Crystals that contain indium and their mean nearest-neighbour distance, density, effective electron mass and formation energy

The mean nearest-neighbour distance, density, effective electron mass and formation energy of 9 crystals that contain indium were calculated with PBEsol in VASP, and the results are collected in the following table.

| crystal | structure | mean nearest-neighbour distance (Å) | density (g/cm³) | electron mass (mₑ) | formation energy (eV/atom) |
|---|---|---|---|---|---|
| AlGaIn3As3P2 | Cm | 2.468 | 4.88 | 0.04 | -0.27 |
| AlIn3As2P2 | Cm | 2.487 | 4.78 | 0.05 | -0.26 |
| Ga3InN4 | P3m1 | 1.962 | 6.39 | 0.11 | -0.42 |
| Ga3InP4 | P3m1 | 2.385 | 4.35 | 0.18 | -0.32 |
| In6WO12 | R-3 | 2.025 | 7.53 | 0.24 | -1.78 |
| Al2InBN4 | P-42m | 1.771 | 4.78 | 0.27 | -0.79 |
| Al2GaInO6 | R32 | 1.933 | 5.61 | 0.28 | -2.40 |
| Al3InAs2P2 | Fmm2 | 2.421 | 3.71 | 0.31 | -0.42 |
| ScAlInN3 | C2/c | 2.122 | 5.87 | 0.62 | -0.98 |

With 0.62 mₑ, ScAlInN3 has the largest effective electron mass of all entries, whereas the effective electron mass of AlGaIn3As3P2, 0.04 mₑ, is the smallest. Effective electron mass and formation energy are negatively correlated in this set: crystals whose effective electron mass is larger mostly have a lower formation energy. One exception concerns Al3InAs2P2 and In6WO12. The effective electron mass is larger for Al3InAs2P2 (0.31 mₑ) than for In6WO12 (0.24 mₑ), whereas the formation energy is higher for Al3InAs2P2 (-0.42 eV/atom) than for In6WO12 (-1.78 eV/atom). Separating the 4 crystals that contain phosphorus from the others gives mean effective electron masses of 0.14 mₑ and 0.30 mₑ, respectively.